Computed maximum shift of a host atom, outward shift of the neighbours and defect formation energy of point defects in crystals that contain tin

We compute the maximum shift of a host atom, outward shift of the neighbours and defect formation energy of 9 point defects in crystals that contain tin with PET-OMat-S, using UPET, and collect the results in the table.

```
crystal     crystal structure                                                               defect  max. shift of a host atom (Å)  mean outward shift of neighbours (Å)  defect formation energy (eV)
Mg4Si3SnN8                 C2                    Mg-on-Si antisite (site 2 of 2), cell of 32 atoms                          0.314                                  0.28                           4.9
Zr2Sn2SeS7                 Cm                            S vacancy (site 3 of 5), cell of 23 atoms                          0.630                                  0.13                           1.0
NiCu5Sn2                 Pmm2                           Cu vacancy (site 2 of 3), cell of 31 atoms                          0.106                                 -0.02                           0.4
SnC                  wurtzite                                          C vacancy, cell of 35 atoms                          0.035                                 -0.03                           1.9
Si8Ge3Sn                 P3m1                           Ge vacancy (site 2 of 3), cell of 35 atoms                          0.629                                 -0.33                           3.5
SiGe3Sn2                 P3m1                          Si vacancy (next to 4 Sn), cell of 35 atoms                          0.525                                 -0.37                           1.3
Si3Ge4Sn                  R3m                           Ge vacancy (site 3 of 4), cell of 31 atoms                          2.188                                 -0.55                           1.3
Ge2Sn                    P3m1                          Ge vacancy (next to 4 Ge), cell of 23 atoms                          2.076                                 -0.59                           1.5
Mg2SiSnAs4                 C2  Sn vacancy, −3% biaxial strain in the (110) plane, cell of 31 atoms                          0.851                                 -0.59                           2.9
```

We find no clear link between the defect formation energy and the maximum shift of a host atom in this set. The mean defect formation energy reaches 2.8 eV among the 5 crystals that contain silicon and 1.2 eV among the rest.